## Calculated values of elastic constant C13 and elastic constant C44: crystals of three elements

For each of the 11 crystals of three elements below, the elastic constant C13 and elastic constant C44 were calculated with r2SCAN+D4, using the unnamed code.

```
crystal,C13 (GPa),C44 (GPa)
ZnCdO2 (P3m1),104,17
CaMg2N2 (P-3m1),56,98
CuInS2 (P6_3/mmc),52,2
InCuSe2 (P6_3/mmc),42,0
GaAlAs2 (R3m),36,41
GaAlSb2 (R3m),28,30
NaInS2 (R-3m),27,31
CaMg2As2 (P-3m1),27,45
CaMg2Sb2 (P-3m1),22,32
Li3SI (R3),18,17
BiSbSe3 (R3m),17,17
```

The elastic constant C13 shows no obvious dependence on the elastic constant C44 across the table. Among the 3 crystals that contain calcium, the elastic constant C44 averages 58 GPa. Among the remaining crystals it averages 19 GPa.